Calculations with PBEsol in VASP 6.6.1 were carried out for 17 sulfur vacancies, and the resulting defect formation energy and maximum gap near the Fermi level are collected below.

```
crystal     crystal structure                                                                 defect  defect formation energy (eV)  max. gap near the Fermi level (eV)
CaSO4                    Cmcm                                            S vacancy, cell of 35 atoms                          13.9                               3.045
K3NaS2O8                P-3m1                                            S vacancy, cell of 27 atoms                          13.8                               2.327
Zn6TeSeS4                P3m1                              S vacancy (site 1 of 4), cell of 35 atoms                           3.8                               0.332
MgZn4SeS4                 R3m                              S vacancy (site 3 of 4), cell of 29 atoms                           3.8                               1.576
Zn6SeS5                  P3m1                              S vacancy (site 3 of 5), cell of 35 atoms                           3.7                               1.243
PtS                  P4_2/mmc  S vacancy, −0.75% biaxial strain in the (001) plane, cell of 31 atoms                           3.7                               0.518
Zn6Te2SeS3               Pmm2                              S vacancy (site 1 of 3), cell of 23 atoms                           3.2                               1.192
Rb4MoS4                 P-43m                                            S vacancy, cell of 35 atoms                           3.1                               0.333
W4SeS7                      –                       S vacancy (site 2 of 3), sheet, cell of 35 atoms                           3.1                               1.367
MgGeCS                   Pmm2                                            S vacancy, cell of 31 atoms                           2.6                               0.592
Sc2AlGaS6                  R3                              S vacancy (site 2 of 2), cell of 29 atoms                           2.3                               1.317
ZnCu2GeS4               I-42m                                            S vacancy, cell of 31 atoms                           2.1                               0.509
ZnS                    P6_3mc                              S vacancy (site 3 of 3), cell of 35 atoms                           2.1                               2.027
TlBiS2                   R-3m                                            S vacancy, cell of 27 atoms                           1.7                               0.576
Cd2HgS3                  P3m1                              S vacancy (site 2 of 6), cell of 35 atoms                           1.6                               0.879
Ba3SnS5                I4/mcm                              S vacancy (6-fold site), cell of 35 atoms                           1.1                               1.764
Sb2S3                       –                       S vacancy (3-fold site), sheet, cell of 29 atoms                           1.0                               0.847
```

No consistent tendency linking the maximum gap near the Fermi level to the defect formation energy is observed in the table. The maximum gap near the Fermi level is largest for the S vacancy in CaSO4, with 3.045 eV, and smallest for the S vacancy in Zn6TeSeS4, with 0.332 eV.

The defects considered are neutral, and the energies refer to atoms exchanged with the pure elements.